**Calculated formation energy, band gap and volume per atom for crystals that contain selenium**

For 7 crystals that contain selenium, optB86b-vdW calculations in VASP 6.6.1 yield the formation energy, band gap and volume per atom shown in the table. The mean atomic mass column reflects the formula of each crystal, not a computed value.

| crystal | structure | formation energy (eV/atom) | band gap (eV) | volume per atom (Å³) | mean atomic mass (u) |
|---|---|---|---|---|---|
| Bi2Te2Se | Cm | -0.262 | 0.297 | 33.2 | 150 |
| Cd4TeSeS2 | P4mm | -0.462 | 0.000 | 23.8 | 90 |
| SnPbSeS | Pmm2 | -0.560 | 0.000 | 27.3 | 109 |
| Zn3HgTeSe2S | Pm | -0.472 | 0.000 | 25.2 | 89 |
| BaSe3 | C2/m | -1.059 | 0.000 | 28.8 | 94 |
| TiSnSe3S | Cm | -0.762 | 0.000 | 23.8 | 73 |
| GeSb2Se4 | R3m | -0.263 | 0.241 | 25.9 | 90 |

Crystals with a higher formation energy mostly have a larger band gap as well. Crystals that contain tellurium, 3 in all, average -0.399 eV/atom in formation energy, against -0.661 eV/atom for the remainder. At -0.262 eV/atom, the formation energy of Bi2Te2Se is the highest in the set. BaSe3 has the lowest, -1.059 eV/atom.